We calculated the electron affinity and minimum direct gap of 7 films with (010) faces with PBEsol in VASP. The results are collected in the table below.

| crystal | crystal structure | film | electron affinity (eV) | minimum direct gap (eV) |
|---|---|---|---|---|
| Ga6As5P(010) | Cm | 6.0 Å | 4.901 | 0.6 |
| Sb4Te5Se(010) | C2/m | 8.5 Å | 4.175 | 0.7 |
| Al2B2PN3(010) | Cm | 6.7 Å | 3.325 | 1.7 |
| Al2GaN3(010) | Imm2 | 14.1 Å | 3.358 | 2.5 |
| KIO3(010) | P2_1/m | 9.6 Å | 3.046 | 3.4 |
| ZrTiO4(010) | Pc | 9.9 Å | 4.000 | 3.7 |
| LiBeBO3(010) | P-1 | 7.9 Å | 1.567 | 4.7 |

When the crystals are compared by minimum direct gap, those with a larger minimum direct gap mostly have a smaller electron affinity. The tendency does not hold for ZrTiO4(010) and Al2B2PN3(010). For ZrTiO4(010), the minimum direct gap is 3.7 eV and the electron affinity is 4.000 eV. For Al2B2PN3(010), they are 1.7 eV and 3.325 eV. So ZrTiO4(010) has the larger minimum direct gap but the larger electron affinity. The 3 crystals that contain oxygen have a mean electron affinity of 2.871 eV. The mean for the other crystals is 3.940 eV.